Crystals that contain hafnium compared by minimum direct gaps

This table collects 13 crystals that contain hafnium together with their minimum direct gaps. The values come from calculations with optB86b-vdW, run in VASP 6.6.1. A different method, PBE+D3(BJ), was used earlier to relax the crystal structures. One column is different from the rest: the mean atomic mass follows from the formula and is not a calculated result.

| crystal | structure | minimum direct gap (eV) | mean atomic mass (u) |
|---|---|---|---|
| Zr2HfTiS8 | Amm2 | 1.1 | 55 |
| Zr2HfS6 | C2/m | 0.9 | 61 |
| ZrHfS4 | C2/m | 0.7 | 66 |
| Hf2TiS6 | C2/m | 0.4 | 66 |
| HfS3 | P2_1/m | 1.1 | 69 |
| ZrHf2S6 | R-3 | 1.5 | 71 |
| HfSnSeS3 | P3m1 | 1.1 | 79 |
| HfS2 | CdI2 type | 1.8 | 81 |
| Hf2PS2Cl | Pm | 0.3 | 81 |
| HfSn2Se3S3 | P3m1 | 1.1 | 83 |
| HfPtS4 | P2/m | 0.9 | 84 |
| Hf5Se7S3 | Cm | 0.5 | 103 |
| HfPt2Se6 | C2/m | 0.6 | 116 |

The largest minimum direct gap belongs to HfS2 (1.8 eV), and the smallest to Hf2PS2Cl (0.3 eV). In this table, the minimum direct gap and the mean atomic mass are not related in any clear way.